## Table of calculated Fermi velocities for crystals of the NiAs type

We calculated the Fermi velocities of 10 crystals of the NiAs type using revPBE as implemented in Elk, and the results are collected in the following table. All calculations were carried out on structures that had been relaxed beforehand using PBEsol. The mean atomic mass is not a calculated result but follows directly from the chemical formula.

| crystal | mean atomic mass (u) | mean Fermi velocity (×10⁵ m/s) |
|---|---|---|
| CoSi | 43.5 | 5.332 |
| SiGe | 50.4 | 11.954 |
| InGe | 93.7 | 9.938 |
| GeSn | 95.7 | 10.397 |
| MgAu | 110.6 | 10.282 |
| TaGe | 126.8 | 5.335 |
| PtGe | 133.9 | 7.888 |
| PtSn | 156.9 | 9.882 |
| AuSn | 157.8 | 11.406 |
| AuHg | 198.8 | 11.663 |

The Fermi velocity ranges from 5.332 ×10⁵ m/s for CoSi to 11.954 ×10⁵ m/s for SiGe. Within this table, the Fermi velocity and the mean atomic mass show no clear relation to each other.